## Table of density and volume per atom for crystals of two elements

The table below lists density and volume per atom for 6 crystals of two elements, calculated with PBE+D3(op) in GPAW. The mean atomic mass needs no calculation, since it follows from the formula of each crystal.

```
crystal	structure	mean atomic mass (u)	density (g/cm³)	volume per atom (Å³)
HgTe	zinc blende	164.09	7.7	35.42
WS2	P6_3/mmc	82.65	7.8	17.68
NdN	rock salt	79.12	8.3	15.81
TiSe	CsCl type	63.42	6.6	15.98
SiO2	R32	20.03	2.0	16.33
LiO	CsCl type	11.47	2.5	7.58
```

Crystals with a higher mean atomic mass tend to have a larger volume per atom as well, though not in every case. Compare NdN and SiO2: mean atomic mass 79.12 u and 20.03 u, volume per atom 15.81 Å³ and 16.33 Å³. Here the crystal with the higher mean atomic mass has the smaller volume per atom, against the trend. The largest volume per atom in the table belongs to HgTe (35.42 Å³), the smallest to LiO (7.58 Å³).